**Density of states near the Fermi level, substitution energy and distance to the site's neighbours computed for phosphorus-doped crystals that contain carbon**

Below you will find 8 phosphorus-doped crystals that contain carbon, each with its density of states near the Fermi level, substitution energy and distance to the site's neighbours as calculated in the unnamed plane-wave code with PBE.

```
crystal     crystal structure                                                            defect  DOS within 0.4 eV of the Fermi level (states/eV per atom)  substitution energy (eV)  mean distance to neighbours (Å)
Hf2W2C3                  R-3m                                         P-doped, cell of 28 atoms                                                        0.5                       1.6                           2.4142
Ti5C2N3                  C2/m                                         P-doped, cell of 30 atoms                                                        0.4                       1.8                           2.3171
HfTa3C4                  R-3m  P-doped, +3% biaxial strain in the (111) plane, cell of 32 atoms                                                        0.3                       1.1                           2.4545
NbMo3C2N2                P3m1                                         P-doped, cell of 32 atoms                                                        0.3                       0.3                           2.3368
Si2GeC                   Pmm2                                         P-doped, cell of 32 atoms                                                        0.1                       0.8                           1.9620
Si3GeSn2C4               P3m1                                         P-doped, cell of 40 atoms                                                        0.1                      -0.7                           2.4352
Si5GeC4                  Imm2                                         P-doped, cell of 30 atoms                                                        0.1                       1.0                           1.8260
Si9C                    I-4m2                                         P-doped, cell of 50 atoms                                                        0.1                       0.0                           2.3775
```

On the whole, the substitution energy goes up with the density of states near the Fermi level: where the density of states near the Fermi level is higher, the substitution energy is mostly higher too. The tendency does not hold for P-doped NbMo3C2N2 and P-doped Si5GeC4. Although P-doped NbMo3C2N2 has a higher density of states near the Fermi level (0.3 states/eV per atom against 0.1 states/eV per atom), its substitution energy (0.3 eV) is lower than that of P-doped Si5GeC4 (1.0 eV).

These are neutral defects, with energies given for exchange of atoms with the pure elements.